Films that contain gallium: ionisation energy, minimum direct gap and electron affinity

For 8 films that contain gallium, ionisation energy, minimum direct gap and electron affinity were calculated with HSEsol, using VASP 6.6.1. The table gives the results. Before these calculations, all structures had been relaxed with PBEsol.

```
crystal	crystal structure	film	ionisation energy (eV)	minimum direct gap (eV)	electron affinity (eV)
Ga3AlN4(010)	Cm	6.3 Å	6.736	3.324	3.427
GaCuSe2(110)	I-42d	5.9 Å	6.084	1.763	4.693
GaAlAs2(11-20)	P3m1	10.0 Å	5.748	2.254	3.812
Ga2AsP(11-20)	R3m	7.8 Å	5.591	2.279	3.907
Ga4InSbAs4(11-20)	R3m	4.1 Å	5.568	2.248	3.517
GaInSb2(11-20)	P3m1	4.5 Å	5.511	1.856	3.655
GaAs(110)	zinc blende	16.1 Å	5.369	1.626	3.866
AlGa2SbAs2(010)	Imm2	8.3 Å	5.246	1.646	3.915
```

Crystals with a higher ionisation energy mostly have a larger minimum direct gap as well. GaCuSe2(110) and Ga2AsP(11-20) go against this. GaCuSe2(110) has the higher ionisation energy (6.084 eV against 5.591 eV), yet its minimum direct gap is smaller: 1.763 eV against 2.279 eV. The minimum direct gap ranges from 1.626 eV for GaAs(110) to 3.324 eV for Ga3AlN4(010).